### Calculated band gaps for crystals of space group Pm that contain selenium

We calculated the band gaps of 7 crystals of space group Pm that contain selenium with PBEsol, using GPAW 26.7.0 with local orbitals, and collected the results in the table below. Prior to these calculations, the structures were relaxed with r2SCAN. Unlike the other columns, the mean atomic mass was derived from the formula rather than calculated.

| crystal | mean atomic mass (u) | band gap (eV) |
|---|---|---|
| Zn2Pb2Se3S | 101.77 | 0.9 |
| Zn2Hg2Se3S | 100.11 | 0.0 |
| Zn2Cd2Se3S | 78.07 | 0.8 |
| Mg2Zn2Se3S | 56.04 | 1.7 |
| MgZn3SeS3 | 49.45 | 1.9 |
| KNaH2Se2 | 37.01 | 2.3 |
| KNaH2SeS | 29.19 | 2.5 |

Crystals with a higher mean atomic mass mostly showed a smaller band gap. The comparison of Zn2Pb2Se3S with Zn2Hg2Se3S ran counter to this: a mean atomic mass of 101.77 u against 100.11 u came with a band gap of 0.9 eV against 0.0 eV, so the band gap of Zn2Pb2Se3S was larger. The extremes of the band gap were 2.5 eV for KNaH2SeS and 0.0 eV for Zn2Hg2Se3S.